### Table of maximum shift of a host atom, outward shift of the neighbours and defect formation energy for point defects in crystals that contain tin

The table below lists the maximum shift of a host atom, outward shift of the neighbours and defect formation energy of 12 point defects in crystals that contain tin, all calculated with MACE-MPA-0 in MACE 0.3.16.

```
crystal     crystal structure                                                                      defect  max. shift of a host atom (Å)  mean outward shift of neighbours (Å)  defect formation energy (eV)
SiGe4SnPb2               Amm2                                         Sn-on-Pb antisite, cell of 32 atoms                          0.056                                   0.0                         −0.47
Si5Ge6Sn                   Pm                           Ge-on-Si antisite (site 4 of 5), cell of 24 atoms                          0.051                                   0.0                         −0.04
Si3GeSn2                 P3m1                 Si-on-Sn antisite (next to 3 Ge and 1 Si), cell of 24 atoms                          0.223                                  −0.2                         −0.03
Ge5Sn                    P3m1                           Sn-on-Ge antisite (site 2 of 5), cell of 24 atoms                          0.152                                   0.1                         −0.01
Si2Ge3Sn3                P3m1                 Sn-on-Si antisite (next to 1 Ge and 3 Sn), cell of 32 atoms                          0.186                                   0.2                          0.09
Sn3Se4S2                    –                    Sn-on-Se antisite (site 2 of 2), sheet, cell of 27 atoms                          0.735                                   0.2                          1.13
Rb2Sn2O3                 R-3m                                  Rb vacancy (site 2 of 2), cell of 27 atoms                          0.202                                   0.2                          1.75
SiGeSn2C4               P-4m2                                         Sn-on-Si antisite, cell of 32 atoms                          0.216                                   0.2                          1.93
Si3Ge3Sn2                P3m1                                  Si vacancy (site 1 of 3), cell of 31 atoms                          1.622                                  −0.5                          1.95
SnPS3                      Pc                             S-on-P antisite (site 2 of 2), cell of 40 atoms                          0.243                                   0.0                          2.13
SnPb3S4                P4/mmm                                          S-on-Sn antisite, cell of 32 atoms                          0.499                                   0.1                          2.54
SnSiO4                   Cmmm  Sn-on-Si antisite, +1% biaxial strain in the (001) plane, cell of 24 atoms                          0.220                                   0.2                          3.17
```

At the top end of the defect formation energy values sits the Sn-on-Si antisite in SnSiO4 with 3.17 eV. At the bottom end is the Sn-on-Pb antisite in SiGe4SnPb2 with −0.47 eV. Crystals with a larger maximum shift of a host atom mostly show a higher defect formation energy too, although not every pair need follow this. One exception is given by the Sn-on-Se antisite in Sn3Se4S2 and the Sn-on-Si antisite in SnSiO4: the maximum shift of a host atom is larger for the Sn-on-Se antisite in Sn3Se4S2 (0.735 Å) than for the Sn-on-Si antisite in SnSiO4 (0.220 Å), while the defect formation energy is lower for the Sn-on-Se antisite in Sn3Se4S2 (1.13 eV) than for the Sn-on-Si antisite in SnSiO4 (3.17 eV). The Si-on-Sn antisite in Si3GeSn2 (0.223 Å) and the Sn-on-Si antisite in SnSiO4 (0.220 Å) match closely in maximum shift of a host atom. Their defect formation energy, however, is −0.03 eV and 3.17 eV, respectively.